## Effective electron mass and band gap in crystals of space group Pmm2

Listed here are 10 crystals of space group Pmm2 with their effective electron mass and band gap, as calculated with LAK in VASP. The structures used here had been relaxed beforehand with r2SCAN, not with the method of the calculations themselves. The column of mean atomic mass needs no calculation, since the formula fixes it.

```
crystal	electron mass (mₑ)	mean atomic mass (u)	band gap (eV)
ZnCdHg2Te4	0.04	136.2	0.44
Cd8Te7Se	0.10	117.0	1.22
Zn8Te7Se	0.15	93.5	1.79
Mg8Te7Se	0.25	72.9	3.06
Sr2HfPbO6	0.26	65.7	1.42
Ba3HfTi2O9	0.96	55.3	2.73
Rb2TaNbO6	0.59	54.1	2.88
Sr2HfTiO6	1.41	49.8	2.83
BaSrZrTiO6	2.25	46.0	2.93
K2NbSbO6	0.27	38.9	1.57
```

The effective electron mass ranges from 0.04 mₑ for ZnCdHg2Te4 to 2.25 mₑ for BaSrZrTiO6. A higher mean atomic mass mostly goes with a smaller effective electron mass in this table. The tendency does not hold for Ba3HfTi2O9 and K2NbSbO6: with 55.3 u the mean atomic mass of Ba3HfTi2O9 is higher than the 38.9 u of K2NbSbO6, while the effective electron mass of Ba3HfTi2O9, 0.96 mₑ, is larger than that of K2NbSbO6, 0.27 mₑ. The 3 crystals that contain titanium have a mean effective electron mass of 1.54 mₑ. The others average 0.24 mₑ.